Calculations with LDA in Quantum ESPRESSO 7.5 supplied the lattice parameter a, minimum optical phonon frequency, Fermi velocity and maximum zone-centre phonon frequency without LO shift for the 12 crystals with the Heusler structure listed here.

```
crystal   a (Å)  min. optical phonon at Γ (cm⁻¹)  mean Fermi velocity (×10⁵ m/s)  max. phonon at Γ, no LO shift (cm⁻¹)
YInAg2   6.7930                            94.79                           7.411                                   171
YInCu2   6.4510                           111.95                           6.894                                   199
HfGaPd2  6.2827                            89.58                           4.497                                   155
Li2AuPd  5.8708                           128.73                          11.008                                   455
Al2CoCu  5.7121                           162.61                           5.764                                   339
TiInAg2  6.4656                           116.00                           3.865                                   187
MnCo2Si  5.5055                           270.79                           4.602                                   331
Li2CdPd  6.0362                           103.75                           9.288                                   431
LiCu2Si  5.6028                           148.21                          10.949                                   460
Al2CuRh  5.8871                           137.37                           8.601                                   318
TiNbRu2  6.1450                           181.62                           3.489                                   217
Li2AuAs  6.0671                            93.60                           9.527                                   368
```

Broadly speaking, maximum zone-centre phonon frequency without LO shift and lattice parameter a move in opposite directions in this table. The trend fails for Li2AuPd against MnCo2Si: Li2AuPd leads in maximum zone-centre phonon frequency without LO shift (455 cm⁻¹ against 331 cm⁻¹), but its lattice parameter a is larger (5.8708 Å against 5.5055 Å).